The following table gives calculated values for the effective hole mass and formation energy of 19 crystals of space group Cm. The calculations were carried out in the unnamed plane-wave code with PBEsol.

\begin{tabular}{lrr}
\hline
crystal & hole mass (mₑ) & formation energy (eV/atom) \\
\hline
Mg2ZnHgS4 & 0.757 & -0.9140 \\
ScAl6InN8 & 2.237 & -1.2520 \\
Mg2Cd2Se3S & 0.421 & -0.9159 \\
Sc2AlGaN4 & 0.423 & -1.3293 \\
MgZn3Cd2O6 & 0.452 & -1.4786 \\
Al5In2Sb4AsP2 & 0.270 & -0.1999 \\
Al4SbAsP2 & 0.255 & -0.3919 \\
GaInO3 & 1.894 & -1.6922 \\
AlGa3In2P6 & 0.223 & -0.2101 \\
MgZn6CdO8 & 0.458 & -1.5480 \\
ZnSn5O6 & 0.946 & -1.2561 \\
Al5In3P8 & 0.290 & -0.4278 \\
Al3GaInBP6 & 0.321 & -0.3284 \\
ZnBe2CdTe4 & 0.273 & -0.3402 \\
Al3In3SbAs4P & 0.172 & -0.2689 \\
Al5In2AsP6 & 0.431 & -0.4446 \\
Cd8Te6SeS & 0.140 & -0.4190 \\
AlGa4SbAs2P2 & 0.157 & -0.3087 \\
Ge3TeSeS & 0.089 & -0.1950 \\
\hline
\end{tabular}

Of the crystals in the table, Ge3TeSeS has the highest formation energy, -0.1950 eV/atom, and GaInO3 has the lowest, -1.6922 eV/atom. When we compare effective hole mass and formation energy, we find that they tend to move in opposite directions: a larger effective hole mass mostly goes with a lower formation energy. The tendency does not hold for every pair. Compare Al5In2Sb4AsP2 and Cd8Te6SeS: Al5In2Sb4AsP2 has the larger effective hole mass (0.270 mₑ against 0.140 mₑ), while its formation energy is higher (-0.1999 eV/atom against -0.4190 eV/atom).